### Maximum shift of a host atom and gap between filled and empty levels for fluorine interstitials in crystals that contain oxygen

The table lists 9 fluorine interstitials in crystals that contain oxygen. For each, it gives the maximum shift of a host atom and gap between filled and empty levels. The values were calculated with PBEsol in VASP 6.6.1.

| crystal | crystal structure | defect | max. shift of a host atom (Å) | gap between filled and empty levels (eV) |
|---|---|---|---|---|
| MgZnO2 | P-6m2 | F interstitial, cell of 33 atoms | 0.153 | 0.00 |
| Cr2O3 | R-3c | F interstitial, cell of 41 atoms | 0.233 | 0.77 |
| LiAlO2 | R-3m | F interstitial, −0.75% biaxial strain in the (0001) plane, cell of 29 atoms | 0.446 | 1.19 |
| GeO2 | P4_12_12 | F interstitial, cell of 25 atoms | 0.580 | 0.67 |
| Si3GeO8 | C2 | F interstitial, cell of 25 atoms | 0.621 | 0.20 |
| MgSiO3 | C2/m | F interstitial, cell of 31 atoms | 0.625 | 0.00 |
| B2O3 | P3_121 | F interstitial, cell of 46 atoms | 0.676 | 0.74 |
| Mg2SiO4 | spinel | F interstitial, cell of 29 atoms | 1.075 | 1.19 |
| LiIO3 | P6_3 | F interstitial, cell of 31 atoms | 1.490 | 0.00 |

Knowing the maximum shift of a host atom did not help to predict the gap between filled and empty levels here. The two were not clearly related.